## Calculated maximum atomic spin moment and layer spacing for sheets that contain phosphorus

All 7 sheets that contain phosphorus in the table were calculated in the unnamed plane-wave code with rVV10, and the maximum atomic spin moment and layer spacing given are the resulting values.

| crystal | form | max. spin moment of an atom (μB) | layer spacing (Å) |
|---|---|---|---|
| MnFePBr | 3 layers | 2.444 | 5.87 |
| NiPS4 | 2 layers | 0.608 | 5.94 |
| MnFeP2Te6 | 2 layers | 3.005 | 6.33 |
| MnPS3 | 2 layers | 4.261 | 6.49 |
| Fe2P2Se3S3 | 2 layers | 3.223 | 6.55 |
| Mn2SbPSe6 | 2 layers | 3.753 | 6.57 |
| MnPSe3 | 2 layers | 4.239 | 6.76 |

The layer spacing and the maximum atomic spin moment go roughly together in this table, in that a larger layer spacing usually comes with a larger maximum atomic spin moment. Comparing Mn2SbPSe6 and MnPS3 shows an exception. The layer spacing is larger for Mn2SbPSe6 (6.57 Å) than for MnPS3 (6.49 Å). The maximum atomic spin moment, however, is smaller for Mn2SbPSe6 (3.753 μB) than for MnPS3 (4.261 μB). The layer spacing ranges from 5.87 Å for MnFePBr up to 6.76 Å for MnPSe3. The mean layer spacing is 6.63 Å for the 3 crystals that contain selenium and 6.16 Å for all the others.